### The Drude plasma energy, elastic constant C11 and transverse speed of sound of crystals of two elements

This table collects calculated Drude plasma energy, elastic constant C11 and transverse speed of sound for 8 crystals of two elements. The calculations were carried out in VASP with PBE.

| crystal | structure | Drude plasma energy (eV) | C11 (GPa) | transverse speed of sound (km/s) |
|---|---|---|---|---|
| TaAs | P-62m | 2.5 | 171.3 | 1.983 |
| ScAs | rock salt | 2.9 | 191.7 | 3.356 |
| VB2 | P6/mmm | 6.0 | 682.5 | 6.876 |
| AuPd3 | Cu3Au type | 6.1 | 196.7 | 1.860 |
| LuIn3 | Cu3Au type | 6.5 | 82.0 | 1.623 |
| Ir2Sb | antifluorite | 6.6 | 293.4 | 2.042 |
| ZnPt | P4/mmm | 7.3 | 291.0 | 2.084 |
| AgSn3 | P-6m2 | 7.4 | 60.0 | 1.077 |

Of the crystals in the table, VB2 has the highest transverse speed of sound (6.876 km/s) and AgSn3 has the lowest transverse speed of sound (1.077 km/s). In most cases a higher elastic constant C11 goes with a higher transverse speed of sound. One exception concerns Ir2Sb and ScAs. The elastic constant C11 is higher for Ir2Sb (293.4 GPa) than for ScAs (191.7 GPa), while the transverse speed of sound of Ir2Sb, at 2.042 km/s, is lower than that of ScAs, at 3.356 km/s.